For 16 crystals with the rock-salt structure, the elastic constant C12, Debye temperature and mean nearest-neighbour distance given below were calculated with PET-OMat-S in UPET 0.3.1.

| crystal | C12 (GPa) | elastic Debye temperature (K) | mean nearest-neighbour distance (Å) |
|---|---|---|---|
| TiC | 120 | 874 | 2.1687 |
| VN | 138 | 789 | 2.0628 |
| ZrC | 102 | 681 | 2.3548 |
| NbC | 134 | 653 | 2.2523 |
| ScS | 36 | 426 | 2.6107 |
| HfP | 37 | 350 | 2.6181 |
| ScSe | 32 | 298 | 2.7408 |
| YS | 30 | 293 | 2.7632 |
| SnAs | 17 | 276 | 2.8983 |
| LaS | 25 | 267 | 2.9393 |
| CdSe | 39 | 245 | 2.8742 |
| CaTe | 16 | 243 | 3.1998 |
| CrTe | 26 | 236 | 2.8645 |
| MnTe | 22 | 219 | 2.8808 |
| HgTe | 35 | 154 | 3.0747 |
| TlCl | 10 | 113 | 3.2618 |

At the top of the mean nearest-neighbour distance scale stands TlCl with 3.2618 Å, at the bottom VN with 2.0628 Å. Ordered by mean nearest-neighbour distance, the crystals fall roughly into the reverse order of Debye temperature. Compared with CrTe, SnAs has a larger mean nearest-neighbour distance (2.8983 Å against 2.8645 Å) but a higher Debye temperature (276 K against 236 K), contrary to the trend. The mean nearest-neighbour distance increases steadily down the group in ScS 2.6107 Å, YS 2.7632 Å, LaS 2.9393 Å.